## Table: ionisation energy and minimum direct gap for films that contain oxygen

Here we have 7 films that contain oxygen. For each one the table gives the ionisation energy and minimum direct gap. These are calculated values, from PBE+D3 runs in CP2K 2026.2. Keep in mind where the structures come from. They were relaxed earlier with PBE.

```
crystal        crystal structure    film  ionisation energy (eV)  minimum direct gap (eV)
KClO4(001)                  Pnma  11.2 Å                    7.32                      5.4
Ag2O3(010)                  Fdd2   9.7 Å                    6.92                      0.3
LaLuO3(11-20)               P3m1   3.8 Å                    4.44                      3.0
Ga2O3(10-11)                R-3c   8.4 Å                    7.33                      1.8
MgZnO2(100)               Pmn2_1   6.6 Å                    5.87                      2.2
Li2O(111)           antifluorite  21.4 Å                    4.13                      3.3
AlPO4(001)                  P2_1   4.5 Å                    8.24                      5.5
```

Which crystal has the highest ionisation energy? It is AlPO4(001), at 8.24 eV. The lowest belongs to Li2O(111), at 4.13 eV. Look at the ionisation energy and minimum direct gap columns side by side. No clear trend appears in this set. KClO4(001) and Ga2O3(10-11) have nearly equal ionisation energy, 7.32 eV and 7.33 eV. Yet for KClO4(001) the minimum direct gap is 5.4 eV, and for Ga2O3(10-11) it is 1.8 eV.